**Crystals that contain molybdenum: calculated mean nearest-neighbour distance and density**

Listed here are 13 crystals that contain molybdenum together with their mean nearest-neighbour distance and density, as calculated in the unnamed code at the PBEsol level. The mean atomic mass is not a calculated result but follows directly from the formula.

```
crystal     structure  mean nearest-neighbour distance (Å)  density (g/cm³)  mean atomic mass (u)
W3Mo2            Fmmm                               2.7149             15.9                148.68
VMo3             Immm                               2.6701              9.6                 84.70
VMo2           I4/mmm                               2.6515              9.3                 80.95
NbCrMo           Imma                               2.6439              8.8                 80.28
ZrMoN2           Pnnm                               2.2188              8.2                 53.80
Zr3AlMo2N6       P3m1                               2.1804              7.5                 48.05
Ta4Nb3MoC6         Pm                               2.1648             11.6                 83.61
CrAlMoC        P6_3mc                               2.1648              6.5                 46.73
WMoN2              Cm                               2.1425             12.9                 76.95
W3Mo2N5            Cm                               2.1412             13.5                 81.35
TiMoN            Imma                               2.0212              7.4                 52.61
MoTe3O12         Pmm2                               1.8747              5.1                 41.92
MoO3           P4/ncc                               1.8000              4.4                 35.99
```

Where the mean atomic mass is higher, the mean nearest-neighbour distance is usually larger too, although the relation is not strict. W3Mo2N5 does not follow this pattern: its mean atomic mass is higher than that of ZrMoN2 (81.35 u against 53.80 u), yet its mean nearest-neighbour distance is smaller (2.1412 Å against 2.2188 Å).

Another exception is Ta4Nb3MoC6, whose mean atomic mass of 83.61 u is higher than the 80.28 u of NbCrMo, while its mean nearest-neighbour distance of 2.1648 Å is nonetheless smaller than that of NbCrMo, which is 2.6439 Å. In terms of mean nearest-neighbour distance, W3Mo2 comes top with 2.7149 Å and MoO3 bottom with 1.8000 Å.